This table gives computed effective electron mass and band gap for 6 single layers. The calculations used PBEsol as implemented in CP2K.

\begin{tabular}{lrr}
\hline
crystal & electron mass (mₑ) & band gap (eV) \\
\hline
Sn2BiPCl2 & 0.09 & 0.340 \\
BiSbTe3 & 0.09 & 0.752 \\
Sn2AsPCl2 & 0.11 & 1.488 \\
HgBr2 & 0.58 & 2.103 \\
W3TeS5 & 0.58 & 1.657 \\
Mo3TeS5 & 0.69 & 1.617 \\
\hline
\end{tabular}

HgBr2 has the largest band gap in the table, at 2.103 eV. Sn2BiPCl2 has the smallest, at 0.340 eV. A larger band gap usually goes with a larger effective electron mass in this set. HgBr2 and Mo3TeS5 form an exception. HgBr2 leads in band gap, with 2.103 eV against 1.617 eV. Its effective electron mass is smaller nonetheless, with 0.58 mₑ against 0.69 mₑ.